**Surface energy and band gap of films that contain oxygen**

The surface energy and band gap shown here were obtained from PBE calculations in GPAW for 13 films that contain oxygen.

```json
[
  {"crystal": "BaSrCuO3(100)", "crystal structure": "C2/m", "film": "19.5 Å", "surface energy (J/m²)": 0.43, "band gap (eV)": 0.0},
  {"crystal": "SrCuO2(001)", "crystal structure": "Cmcm", "film": "8.0 Å", "surface energy (J/m²)": 0.70, "band gap (eV)": 0.6},
  {"crystal": "PbSbAsO6(11-20)", "crystal structure": "P312", "film": "5.2 Å", "surface energy (J/m²)": 0.53, "band gap (eV)": 2.7},
  {"crystal": "GeSnO4(001)", "crystal structure": "I4_1/a", "film": "10.9 Å", "surface energy (J/m²)": 0.38, "band gap (eV)": 1.1},
  {"crystal": "NaNbO2(11-20)", "crystal structure": "P6_3/mmc", "film": "6.0 Å", "surface energy (J/m²)": 1.70, "band gap (eV)": 0.0},
  {"crystal": "LiTaO3(11-20)", "crystal structure": "R3c", "film": "10.4 Å", "surface energy (J/m²)": 1.24, "band gap (eV)": 3.3},
  {"crystal": "ScInO3(0001)", "crystal structure": "R-3", "film": "4.8 Å", "surface energy (J/m²)": 1.11, "band gap (eV)": 2.1},
  {"crystal": "NbInO4(001)", "crystal structure": "P2/c", "film": "10.4 Å", "surface energy (J/m²)": 1.07, "band gap (eV)": 2.5},
  {"crystal": "IrWO4(010)", "crystal structure": "Cmmm", "film": "13.5 Å", "surface energy (J/m²)": 0.80, "band gap (eV)": 0.0},
  {"crystal": "Cs2O(11-20)", "crystal structure": "R-3m", "film": "10.6 Å", "surface energy (J/m²)": 0.15, "band gap (eV)": 0.5},
  {"crystal": "GeO2(001)", "crystal structure": "rutile", "film": "8.7 Å", "surface energy (J/m²)": 1.93, "band gap (eV)": 0.4},
  {"crystal": "Na2HgO2(110)", "crystal structure": "I4/mmm", "film": "4.9 Å", "surface energy (J/m²)": 0.22, "band gap (eV)": 2.0},
  {"crystal": "Li2NbBiO6(11-20)", "crystal structure": "R-3", "film": "7.9 Å", "surface energy (J/m²)": 0.98, "band gap (eV)": 0.8}
]
```

Within this set of crystals, surface energy and band gap showed no clear connection.